Here we compare 6 iridium-doped crystals by their maximum atomic spin moment and gap between filled and empty levels. All values come from calculations with PBEsol in CP2K. A relaxation with HSE06 precedes these calculations and supplies the structures.

| crystal | crystal structure | defect | max. spin moment of an atom (μB) | gap between filled and empty levels (eV) |
|---|---|---|---|---|
| ZnS | P6_3mc | Ir-doped, cell of 48 atoms | 1.822 | 0.2 |
| CdS | zinc blende | Ir-doped, cell of 32 atoms | 1.799 | 0.0 |
| Si3N4 | P6_3/m | Ir-doped, cell of 42 atoms | 0.554 | 0.4 |
| BaNi2As2O8 | R-3 | Ir-doped, cell of 52 atoms | 1.603 | 0.5 |
| SrTiO3 | I4/mcm | Ir-doped, cell of 40 atoms | 2.433 | 0.5 |
| HfSiO4 | I4_1/amd | Ir-doped, cell of 48 atoms | 0.685 | 0.5 |

Across the table, the gap between filled and empty levels and the maximum atomic spin moment vary without any evident connection. The smallest maximum atomic spin moment belongs to Ir-doped Si3N4 (0.554 μB), the largest maximum atomic spin moment to Ir-doped SrTiO3 (2.433 μB).